### Results for point defects in crystals that contain calcium: substitution energy, density of states near the Fermi level and distance to the site's neighbours

The following table gives the substitution energy, density of states near the Fermi level and distance to the site's neighbours of 8 point defects in crystals that contain calcium. Every value in it was calculated with PBEsol in VASP.

```
crystal   crystal structure                                                               defect  substitution energy (eV)  DOS within 0.4 eV of the Fermi level (states/eV per atom)  mean distance to neighbours (Å)
CaHfAs2                R-3m  W-doped, −0.5% biaxial strain in the (0001) plane, cell of 28 atoms                     3.512                                                      0.299                           2.6177
CaSi2                  R-3m                                           Al-doped, cell of 24 atoms                     0.448                                                      0.196                           2.3996
CaPd2Si2             I4/mmm                                           As-doped, cell of 25 atoms                     0.032                                                      0.499                           2.5294
CaCo2As2             I4/mmm                                           Ni-doped, cell of 25 atoms                    -0.005                                                      0.651                           2.3359
CaSi                   Cmcm                                           Sc-doped, cell of 32 atoms                    -0.030                                                      0.462                           3.3741
CaMgNi4               F-43m                                           In-doped, cell of 24 atoms                    -0.173                                                      0.890                           2.8971
CaCu5                P6/mmm                                            Y-doped, cell of 36 atoms                    -0.415                                                      0.412                           3.0863
CaFe2As2             I4/mmm                                            P-doped, cell of 25 atoms                    -0.860                                                      0.609                           2.1711
```

If there is a connection between density of states near the Fermi level and distance to the site's neighbours in these crystals, the table does not show it clearly. Splitting the table into the 3 crystals that contain arsenic and the rest, I find mean values of distance to the site's neighbours of 2.3749 Å and 2.8573 Å. Of the crystals in the table, Sc-doped CaSi has the largest distance to the site's neighbours (3.3741 Å) and P-doped CaFe2As2 the smallest (2.1711 Å). I treat all defects as neutral, with energies referred to atoms exchanged with the pure elements.